Calculated mean nearest-neighbour distance and formation energy: crystals of three elements

The following 9 crystals of three elements are listed with their mean nearest-neighbour distance and formation energy, as calculated in GPAW with PBEsol.

| crystal | structure | mean nearest-neighbour distance (Å) | formation energy (eV/atom) |
|---|---|---|---|
| TaWO4 | Cmmm | 1.99 | -2.26 |
| NaTaO3 | Amm2 | 2.08 | -2.66 |
| ZnHgF3 | R-3c | 2.15 | -1.65 |
| Al4AsP3 | Amm2 | 2.38 | -0.54 |
| Pb3SeO2 | I4/mmm | 2.52 | -0.59 |
| Ti6AuIr | Pm-3 | 2.54 | -0.49 |
| Ta4Si3Ge | Pmmm | 2.58 | -0.25 |
| Ge2Sn9C | P3m1 | 2.61 | 0.42 |
| Na5LiS3 | Imm2 | 2.69 | -1.10 |

The formation energy of Ge2Sn9C, 0.42 eV/atom, is the highest in the table. That of NaTaO3, -2.66 eV/atom, is the lowest. Crystals with a higher formation energy mostly have a larger mean nearest-neighbour distance as well.

The tendency does not hold for Ti6AuIr and Na5LiS3. Although the formation energy of Ti6AuIr (-0.49 eV/atom) is higher than that of Na5LiS3 (-1.10 eV/atom), its mean nearest-neighbour distance (2.54 Å) is smaller than that of Na5LiS3 (2.69 Å). The 3 crystals that contain oxygen have a mean formation energy of -1.84 eV/atom, the others one of -0.60 eV/atom.